**Band gap and effective electron mass across a set of crystals that contain oxygen**

What follows is a table of 10 crystals that contain oxygen together with their band gap and effective electron mass. The values are not measured but calculated, using optB88-vdW as implemented in SIESTA. The geometries on which these values rest were obtained earlier by relaxation with PBEsol. The mean atomic mass in the table is not a result of the calculations but follows directly from the chemical formula.

```
crystal,structure,band gap (eV),electron mass (mₑ),mean atomic mass (u)
Zr2HfSiO8,I-42m,4.02,1.45,43.08
La2YAl3O9,Cmmm,3.31,0.53,39.44
BaSr2Zr3O9,P4/mmm,3.23,0.49,48.68
ScTaPb2O6,Pmm2,2.57,0.33,73.63
ZrHf2Pb3O9,P4mm,2.24,0.33,80.92
ScPb2SbO6,P4/mmm,2.24,0.33,67.71
HfSn3O8,P2,2.16,0.27,55.22
ZrSn2PbO6,Fm-3m,1.86,0.27,63.18
Ba2In2O5,Ima2,1.04,0.25,64.92
GaIn3O6,Pm,0.88,0.15,51.02
```

The effective electron mass broadly follows the band gap, so that crystals whose band gap is larger tend to have an effective electron mass that is larger too. The effective electron masses range from 0.15 mₑ for GaIn3O6 up to 1.45 mₑ for Zr2HfSiO8. Among the 3 crystals that contain hafnium, the effective electron mass is 0.68 mₑ on average, while the remaining crystals give a mean of 0.34 mₑ.